**Calculated longitudinal speed of sound, elastic constant C12 and elastic constant C33 for crystals that contain cadmium**

Below are longitudinal speed of sound, elastic constant C12 and elastic constant C33 for 16 crystals that contain cadmium. Every value is a calculated result. The calculations used MACE-MPA-0 and were run in MACE 0.3.16.

| crystal | longitudinal speed of sound (km/s) | C12 (GPa) | C33 (GPa) |
|---|---|---|---|
| MnCdTeSe (I-4m2) | 3.34 | 23 | 47 |
| La2TlCdAg4 (P4/mmm) | 2.86 | 41 | 68 |
| ZnCdHgSe3 (P3m1) | 3.23 | 32 | 79 |
| MgCdSi2P4 (I-4) | 6.32 | 71 | 86 |
| Zn3Cd2Se4S (R3m) | 3.92 | 36 | 96 |
| Mg2Zn2CdS5 (R3m) | 5.14 | 43 | 107 |
| MgZnCdSe3 (P3m1) | 4.17 | 52 | 108 |
| CaZn2CdO4 (P3m1) | 5.08 | 79 | 137 |
| Sc4ZnCdO8 (R3m) | 6.42 | 101 | 151 |
| CdCo (P6/mmm) | 3.98 | 96 | 169 |
| MgZnCd2Sn4O12 (R3) | 5.49 | 124 | 175 |
| MgCd2Co3O6 (P3m1) | 5.37 | 102 | 176 |
| Zn2CdO3 (P6_3mc) | 5.08 | 87 | 188 |
| Be3CdO4 (I-42m) | 7.56 | 132 | 200 |
| Zn3CdSiSnO8 (R3m) | 5.58 | 138 | 204 |
| Zn4CdO5 (R3m) | 5.31 | 86 | 205 |

The elastic constant C12 and the elastic constant C33 mostly rise together. Where the elastic constant C12 is higher, the elastic constant C33 is usually higher too. MgZnCd2Sn4O12 and Zn4CdO5 are an example of an exception. Although the elastic constant C12 of MgZnCd2Sn4O12 is higher, at 124 GPa against 86 GPa, its elastic constant C33 is lower, at 175 GPa against 205 GPa. Of all crystals in the table, Zn4CdO5 has the highest elastic constant C33, with 205 GPa. MnCdTeSe has the lowest, with 47 GPa. The mean elastic constant C33 is 180 GPa for the 8 crystals that contain oxygen and 95 GPa for all others.